Below are 10 point defects in crystals that contain oxygen. For each, the change in volume per atom, substitution energy and distance to the site's neighbours were calculated with optPBE-vdW, using VASP.

```
crystal  crystal structure                      defect  change in volume (%)  substitution energy (eV)  mean distance to neighbours (Å)
CaWO4               I4_1/a   V-doped, cell of 24 atoms                  -1.0                      1.71                           1.7438
ZnO            zinc blende  Fe-doped, cell of 32 atoms                   0.4                      1.19                           1.9752
BaFeO3            P6_3/mmc  Mn-doped, cell of 30 atoms                   0.6                     -1.30                           1.9375
La2BiO2             I4/mmm   N-doped, cell of 25 atoms                   1.9                      4.24                           2.3349
MgO              rock salt  Ge-doped, cell of 54 atoms                   1.9                      5.33                           2.2552
SnO2              P4_2/mnm   Y-doped, cell of 24 atoms                   3.4                     -2.97                           2.2301
AlAgO2              Pna2_1   S-doped, cell of 32 atoms                   3.5                      2.74                           2.2650
ScVO4               I4_1/a  Bi-doped, cell of 24 atoms                   4.3                      6.43                           2.0392
WO3                 P4/ncc  In-doped, cell of 32 atoms                   6.8                      8.90                           2.0802
GeO2                  Pbcn  Se-doped, cell of 24 atoms                   9.2                      6.39                           2.2965
```

A trend is visible. Crystals with a larger change in volume per atom mostly show a higher substitution energy. Compare Y-doped SnO2 and V-doped CaWO4. The change in volume per atom of Y-doped SnO2 is larger, at 3.4 % against -1.0 %. Yet its substitution energy is lower: -2.97 eV against 1.71 eV. The substitution energy reaches its maximum for In-doped WO3 and its minimum for Y-doped SnO2. The two values are 8.90 eV and -2.97 eV. Each defect is neutral. Its energy is stated for atoms exchanged with the pure elements.